Computed maximum gap near the Fermi level, change in volume per atom and distance to the site's neighbours of point defects in crystals that contain magnesium

The following table gives calculated maximum gap near the Fermi level, change in volume per atom and distance to the site's neighbours for 8 point defects in crystals that contain magnesium. The calculations used LDA as implemented in VASP 6.6.1.

| crystal | crystal structure | defect | max. gap near the Fermi level (eV) | change in volume (%) | mean distance to neighbours (Å) |
|---|---|---|---|---|---|
| Mg7ZnO8 | Cmmm | Cl-doped, cell of 32 atoms | 3.385 | 6.830 | 2.3434 |
| Mg2TiO4 | P4_122 | Cl-doped, cell of 28 atoms | 3.440 | 3.648 | 2.4127 |
| Mg3Zn2CdO6 | P3m1 | 16.7% N | 0.491 | 0.342 | 2.1065 |
| MgZn3O4 | Amm2 | F-doped, cell of 32 atoms | 1.206 | 1.923 | 2.1476 |
| Mg3SeS2 | P-3m1 | Te-doped, cell of 24 atoms | 1.307 | 2.540 | 2.7644 |
| Mg2ZnO3 | P-3m1 | 25% Al | 0.403 | 4.408 | 1.9825 |
| MgGa2O4 | spinel | Bi-doped, cell of 28 atoms | 2.093 | 6.546 | 2.1964 |
| Mg4CdCuO6 | P2/m | 4.17% N | 1.694 | 0.159 | 2.1107 |

Cl-doped Mg2TiO4 shows the largest maximum gap near the Fermi level in the table (3.440 eV), while Mg2ZnO3 with 25% Al shows the smallest maximum gap near the Fermi level (0.403 eV). In most pairs of crystals, the one whose distance to the site's neighbours is larger also has the larger maximum gap near the Fermi level. Take Te-doped Mg3SeS2 and Cl-doped Mg7ZnO8. The distance to the site's neighbours of Te-doped Mg3SeS2 is larger, 2.7644 Å against 2.3434 Å, but its maximum gap near the Fermi level, 1.307 eV, is smaller than that of Cl-doped Mg7ZnO8, 3.385 eV.